For 8 crystals of space group Cmmm, the density and density of states near the Fermi level were calculated with r2SCAN+rVV10 using the unnamed plane-wave code, and the values are given below.

| crystal | density (g/cm³) | DOS within 0.2 eV of the Fermi level (states/eV per atom) |
|---|---|---|
| TiW2 | 14.578 | 0.89 |
| TaMo | 13.882 | 0.69 |
| In3Ni2Au | 9.888 | 0.48 |
| In3CoNi2 | 8.605 | 0.56 |
| In3Ni2Ag | 8.546 | 0.48 |
| In3Ni2Cu | 8.476 | 0.42 |
| V4C3O | 5.923 | 0.46 |
| TiSi | 4.415 | 0.51 |

Crystals with a higher density tend to have a higher density of states near the Fermi level as well. One exception is given by In3Ni2Cu, whose density (8.476 g/cm³) is higher than that of TiSi (4.415 g/cm³) while its density of states near the Fermi level (0.42 states/eV per atom) is lower than that of TiSi (0.51 states/eV per atom). A steady rise of the density is found down the group in the series In3Ni2Cu 8.476 g/cm³, In3Ni2Ag 8.546 g/cm³, In3Ni2Au 9.888 g/cm³.